Calculations with PBEsol in VASP 6.6.1 provided the minimum optical phonon frequency and minimum direct gap of 14 crystals of space group Imm2, which are listed in the table below.

```
crystal,min. optical phonon at Γ (cm⁻¹),minimum direct gap (eV)
GaIn2SbP2,59.1,0.29
AlGa2Sb3,53.3,0.45
Cd2HgS3,32.3,0.45
MgHg2S3,27.8,0.54
GaB2P3,135.4,0.64
B3SbP2,171.9,0.70
Si5Ge,112.0,0.92
MgCd2Te3,33.1,1.19
Al3As2P,92.0,1.46
Sc2AlIn2N5,-164.2,1.47
CsTlP2S6,24.8,1.62
AlGa2P3,99.9,1.86
TiSnPb2O6,-57.4,2.59
P3N5,250.0,3.18
```

The values in the table reveal no clear connection between minimum direct gap and minimum optical phonon frequency. Al3As2P and Sc2AlIn2N5 differ little in minimum direct gap (1.46 eV and 1.47 eV) but markedly in minimum optical phonon frequency (92.0 cm⁻¹ and -164.2 cm⁻¹). Of all entries, P3N5 shows the highest minimum optical phonon frequency and Sc2AlIn2N5 the lowest, with values of 250.0 cm⁻¹ and -164.2 cm⁻¹. Following common practice, the table gives imaginary phonon frequencies as negative numbers, and their presence means the structure is not stable in this form.